## Mean nearest-neighbour distance and Grüneisen parameter for crystals of space group Pnma

The following values are calculated, not measured: mean nearest-neighbour distance and Grüneisen parameter for 14 crystals of space group Pnma, obtained with PET-OMAD-S in UPET.

<table>
<tr><th>crystal</th><th>mean nearest-neighbour distance (Å)</th><th>Grüneisen parameter at 300 K</th></tr>
<tr><td>TaPtSi</td><td>2.4637</td><td>2.363</td></tr>
<tr><td>TiPtSi</td><td>2.4608</td><td>1.933</td></tr>
<tr><td>LuPtSi</td><td>2.6086</td><td>1.885</td></tr>
<tr><td>TiPdSi</td><td>2.4706</td><td>1.758</td></tr>
<tr><td>TiCu</td><td>2.5411</td><td>1.752</td></tr>
<tr><td>HfWSi</td><td>2.5721</td><td>1.667</td></tr>
<tr><td>TiNiSi</td><td>2.3767</td><td>1.621</td></tr>
<tr><td>CoB</td><td>1.9486</td><td>1.579</td></tr>
<tr><td>LaSi</td><td>2.8037</td><td>1.574</td></tr>
<tr><td>CaF2</td><td>2.2966</td><td>1.544</td></tr>
<tr><td>TiSi</td><td>2.4655</td><td>1.515</td></tr>
<tr><td>CaH2</td><td>2.2683</td><td>1.233</td></tr>
<tr><td>Sr2Ge</td><td>3.1711</td><td>1.179</td></tr>
<tr><td>PbCl2</td><td>2.8531</td><td>1.171</td></tr>
</table>

I see no clear relation between the Grüneisen parameter and the mean nearest-neighbour distance in this table. A mean Grüneisen parameter of 2.060 is found for the 3 crystals that contain platinum, compared with 1.508 for the remainder.